Below are the change in volume per atom and distance to the site's neighbours of 7 point defects in crystals that contain indium. The calculations used PBE as implemented in VASP.

```json
[
  {"crystal": "ScAl2InN4", "crystal structure": "R3m", "defect": "C-doped, cell of 32 atoms", "change in volume (%)": 0.84, "mean distance to neighbours (Å)": 2.2174},
  {"crystal": "In4As3P", "crystal structure": "Pmm2", "defect": "16.7% Te", "change in volume (%)": 4.96, "mean distance to neighbours (Å)": 2.9383},
  {"crystal": "AlInS3", "crystal structure": "R-3", "defect": "12.5% Cd", "change in volume (%)": 0.12, "mean distance to neighbours (Å)": 2.7166},
  {"crystal": "GaIn2Sb3", "crystal structure": "P3m1", "defect": "25% Si", "change in volume (%)": -3.23, "mean distance to neighbours (Å)": 2.6971},
  {"crystal": "In2BAs2P", "crystal structure": "I-4m2", "defect": "Fe-doped, cell of 30 atoms", "change in volume (%)": 1.62, "mean distance to neighbours (Å)": 2.4803},
  {"crystal": "GaInSb2", "crystal structure": "R3m", "defect": "Si-doped, cell of 28 atoms", "change in volume (%)": -1.26, "mean distance to neighbours (Å)": 2.6502},
  {"crystal": "InAs", "crystal structure": "zinc blende", "defect": "12.5% Mg", "change in volume (%)": -1.26, "mean distance to neighbours (Å)": 2.6136}
]
```

Knowing the change in volume per atom of a crystal in this table tells little about its distance to the site's neighbours. The mean change in volume per atom is 1.77 % among the 3 crystals that contain arsenic and -0.88 % among the rest.